We consider here 11 point defects in crystals that contain antimony, whose distance to the site's neighbours and substitution energy were computed with PBE in VASP and are listed in the table that follows.

| crystal | crystal structure | defect | mean distance to neighbours (Å) | substitution energy (eV) |
|---|---|---|---|---|
| Al6SbAs4P | P3m1 | Si-doped, cell of 48 atoms | 2.440 | 1.75 |
| Al4Sb2AsP | R3m | Si-doped, cell of 32 atoms | 2.462 | 1.61 |
| GaAlSb2 | P-4m2 | Pb-doped, cell of 32 atoms | 2.967 | 1.10 |
| CaMn2Sb2 | P-3m1 | Sn-doped, cell of 30 atoms | 2.710 | 0.84 |
| Ga2SbAs | R3m | Ge-doped, cell of 28 atoms | 2.494 | 0.75 |
| Al6Sb3As2P | P3m1 | Si-doped, cell of 48 atoms | 2.433 | 0.64 |
| AlGa4InSb6 | P3m1 | Cd-doped, cell of 36 atoms | 2.813 | 0.49 |
| Zr2Rh2BiSb | R3m | Se-doped, cell of 24 atoms | 2.720 | 0.29 |
| Al3GaSb2P2 | P-4m2 | S-doped, cell of 32 atoms | 2.491 | 0.29 |
| Cu4SbAs | P4mm | P-doped, cell of 24 atoms | 2.598 | 0.13 |
| AlInSbP | R3m | Se-doped, cell of 28 atoms | 2.685 | −0.85 |

No evident connection between the substitution energy and the distance to the site's neighbours emerges from these values.

All defects considered are neutral. Their energies are taken with respect to exchange of atoms with the pure elements.